The table below gives the volume per atom and elastic constant C33 of 12 crystals that contain zirconium, as calculated with MACE-MPA-0 in MACE 0.3.16.

| crystal | volume per atom (Å³) | C33 (GPa) |
|---|---|---|
| ZrHfTaN3 (P-3m1) | 11.6 | 378 |
| Ba3Zr2PbO9 (P-3m1) | 15.7 | 221 |
| ZrHf4C4N (R3m) | 12.5 | 519 |
| ZrHfNbGeO8 (I-4) | 11.0 | 310 |
| ZrSnTe (P4/nmm) | 24.4 | 163 |
| MgZr2As3Cl (P4/mmm) | 22.3 | 168 |
| ZrHfTiS6 (P3m1) | 17.7 | 165 |
| Eu2ZrTiO6 (P4/mmm) | 13.6 | 314 |
| ZrNb2H4 (I4_1/a) | 9.8 | 249 |
| Zr2AuBiO6 (P4/mmm) | 14.3 | 281 |
| ZrHfGe2O8 (I-4m2) | 12.0 | 415 |
| Ba3ZrSn2O9 (P4/mmm) | 14.9 | 259 |

The elastic constant C33 is highest for ZrHf4C4N (519 GPa) and lowest for ZrSnTe (163 GPa). Where the volume per atom is larger, the elastic constant C33 is mostly lower.

Against this tendency, ZrHf4C4N has a larger volume per atom than ZrNb2H4 (12.5 Å³ against 9.8 Å³) and still a higher elastic constant C33 (519 GPa against 249 GPa). Likewise, ZrHfGe2O8 does not follow the tendency when set beside ZrHfNbGeO8. At 12.0 Å³, its volume per atom is larger than the 11.0 Å³ of ZrHfNbGeO8, while its elastic constant C33 (415 GPa) is higher than that of ZrHfNbGeO8 (310 GPa). For the 5 crystals that contain hafnium, the mean elastic constant C33 is 357 GPa. For the remaining ones, it is 236 GPa. Whether all of these crystals can actually be made is not shown by such calculations, and some exist only on paper.